Computed electron affinity, minimum direct gap, mean nearest-neighbour distance and ionisation energy of films with (100) faces

This table collects calculated values of electron affinity, minimum direct gap, mean nearest-neighbour distance and ionisation energy for 18 films with (100) faces. The calculations used PBEsol as implemented in the unnamed plane-wave code.

| crystal | crystal structure | film | electron affinity (eV) | minimum direct gap (eV) | mean nearest-neighbour distance (Å) | ionisation energy (eV) |
|---|---|---|---|---|---|---|
| TiO2(100) | P2_1/c | 4.7 Å | 5.235 | 2.585 | 1.8349 | 7.7 |
| ZrHfO4(100) | Pmmn | 5.4 Å | 2.172 | 2.560 | 2.0621 | 4.7 |
| Ca2SnO4(100) | Pbam | 11.5 Å | 3.792 | 1.897 | 2.1292 | 5.6 |
| GaInO3(100) | – | 13 Å, In at the surface | 4.935 | 1.852 | 1.9066 | 6.7 |
| Zn5TeSe2S2(100) | Imm2 | 8.0 Å | 3.709 | 1.526 | 2.3560 | 5.2 |
| AlGa4As3P2(100) | I-4m2 | 7.9 Å | 4.186 | 1.393 | 2.3780 | 5.2 |
| Ba6Sr5Pb4S15(100) | – | 11 Å, Pb at the surface | 3.720 | 1.110 | 2.9228 | 4.8 |
| CdHgS2(100) | Pna2_1 | 7.2 Å | 4.622 | 1.108 | 2.4503 | 5.7 |
| In5Sb2P3(100) | Imm2 | 8.6 Å | 3.912 | 1.035 | 2.5852 | 4.9 |
| LaZnPO(100) | P4/nmm | 6.0 Å | 3.223 | 0.879 | 2.3077 | 3.8 |
| Cd2SiSnP4(100) | I-4 | 11.5 Å | 4.182 | 0.870 | 2.3513 | 5.1 |
| Ag2HgGeSe4(100) | I-42m | 14.7 Å | 5.295 | 0.637 | 2.4530 | 5.8 |
| AlGaInSb3(100) | Imm2 | 8.9 Å | 4.020 | 0.609 | 2.6807 | 4.6 |
| Sr2Ca2Bi2O(100) | Imm2 | 4.8 Å | 2.035 | 0.607 | 2.6750 | 2.6 |
| Si2Ge4Sn3C(100) | Imm2 | 4.0 Å | 4.233 | 0.447 | 2.2934 | 4.7 |
| ZrSe2(100) | P2_1/c | 12.8 Å | 5.215 | 0.316 | 2.5955 | 5.5 |
| AlGa4Bi5(100) | Imm2 | 9.0 Å | 3.947 | 0.281 | 2.7337 | 4.1 |
| Si2GeSnC2(100) | I-4m2 | 3.5 Å | 3.627 | 0.211 | 1.9561 | 3.8 |

- On the whole, the crystals with the higher ionisation energy are also those with the larger electron affinity.
- The tendency does not hold for Ca2SnO4(100) and Si2Ge4Sn3C(100). Although the ionisation energy is higher for Ca2SnO4(100), at 5.6 eV compared with 4.7 eV, its electron affinity of 3.792 eV is smaller than the 4.233 eV of Si2Ge4Sn3C(100).
- Similar ionisation energies need not mean similar electron affinities. For Ca2SnO4(100) and ZrSe2(100) the ionisation energy is 5.6 eV and 5.5 eV, while the electron affinity is 3.792 eV and 5.215 eV.
- Of all crystals in the table, Ag2HgGeSe4(100) has the largest electron affinity, at 5.295 eV. The smallest electron affinity belongs to Sr2Ca2Bi2O(100), at 2.035 eV.